# Crystals of space group P4/mmm that contain copper: calculated Fermi velocity and density of states near the Fermi level

Using FLEUR at the LDA (VWN) level, we have calculated the Fermi velocity and density of states near the Fermi level of 7 crystals of space group P4/mmm that contain copper. The results are collected in the table below. The calculations employ structures relaxed in advance with PBE. Unlike the other columns, the mean atomic mass is determined by the formula and not by calculation.

```
crystal  mean Fermi velocity (×10⁵ m/s)  DOS within 0.2 eV of the Fermi level (states/eV per atom)  mean atomic mass (u)
CuRu2                              3.78                                                       1.51                    89
CuBiS2                             3.28                                                       0.33                    84
CuPbPF                             9.49                                                       0.23                    80
CoCu3                              2.99                                                       0.89                    62
CuSnPF                            11.62                                                       0.16                    58
CuGePF                            10.90                                                       0.17                    47
Al2Cu                             10.62                                                       0.31                    39
```

In broad terms, the density of states near the Fermi level tends to be lower where the Fermi velocity is higher. One exception is CuRu2 relative to CuBiS2. The Fermi velocity is 3.78 ×10⁵ m/s for CuRu2 and 3.28 ×10⁵ m/s for CuBiS2, but the density of states near the Fermi level of CuRu2, 1.51 states/eV per atom, is higher than the 0.33 states/eV per atom of CuBiS2. Averaged over the 3 crystals that contain fluorine, the density of states near the Fermi level is 0.19 states/eV per atom. For the other crystals the mean is 0.76 states/eV per atom.